The volume per atom, longitudinal speed of sound and transverse speed of sound of 14 crystals that contain indium are listed in the table below. All values were calculated at the MACE-MPA-0+D3(BJ) level with MACE.

```
crystal,volume per atom (Å³),longitudinal speed of sound (km/s),transverse speed of sound (km/s)
GaIn3Sb4 (P-43m),33.138,3.58,1.82
InSb3Te4Se2 (Cm),29.592,2.82,1.46
InAgTeS (C2),28.524,3.19,1.33
GaIn4As5 (R3m),27.621,3.98,1.97
GaInAs2 (P-4m2),25.848,4.15,2.11
Al2GaIn5Sb2P6 (Pm),25.431,4.57,2.19
Al3In2As4P (Imm2),24.338,5.16,2.61
LiInS2 (R-3m),18.102,5.35,3.14
AlIn5P2N4 (Cm),17.213,5.05,2.44
Y7ScIn4N12 (I4/mmm),13.707,6.77,4.03
ZnIn4CdO8 (F-43m),13.593,5.50,2.70
YSc2InO6 (R3),12.788,7.07,3.71
ScInN2 (Fd-3m),11.861,7.17,4.16
Sc3InN4 (Cmmm),11.460,8.51,5.11
```

Crystals with a higher transverse speed of sound tend to have a higher longitudinal speed of sound as well. An exception is found for InSb3Te4Se2 and InAgTeS. The transverse speed of sound of InSb3Te4Se2 is higher (1.46 km/s against 1.33 km/s), yet its longitudinal speed of sound is lower (2.82 km/s against 3.19 km/s). Of all entries, Sc3InN4 shows the highest longitudinal speed of sound (8.51 km/s) and InSb3Te4Se2 the lowest (2.82 km/s).